Here we list mean nearest-neighbour distance, net spin moment per atom and density for 6 crystals that contain oxygen. The calculations used PBE and were run in CP2K.

```
crystal           mean nearest-neighbour distance (Å)  net moment per atom (μB)  density (g/cm³)
VPbSeO2 (P4/mmm)                                2.267                       0.2              7.5
Sr2HfRuO6 (C2/m)                                2.134                       0.2              6.9
Sr2TiRuO6 (I4/m)                                2.130                       0.2              5.6
La2AlRuO6 (R-3)                                 2.035                       0.1              6.9
Mn5O8 (C2/m)                                    1.910                       0.1              4.8
HfTi2VO8 (Pm)                                   1.844                       0.1              3.6
```

The table shows a trend. Where the mean nearest-neighbour distance is larger, the density is mostly higher. Compare Sr2TiRuO6 and La2AlRuO6. Sr2TiRuO6 has the larger mean nearest-neighbour distance, 2.130 Å against 2.035 Å. But its density is lower, 5.6 g/cm³ against 6.9 g/cm³.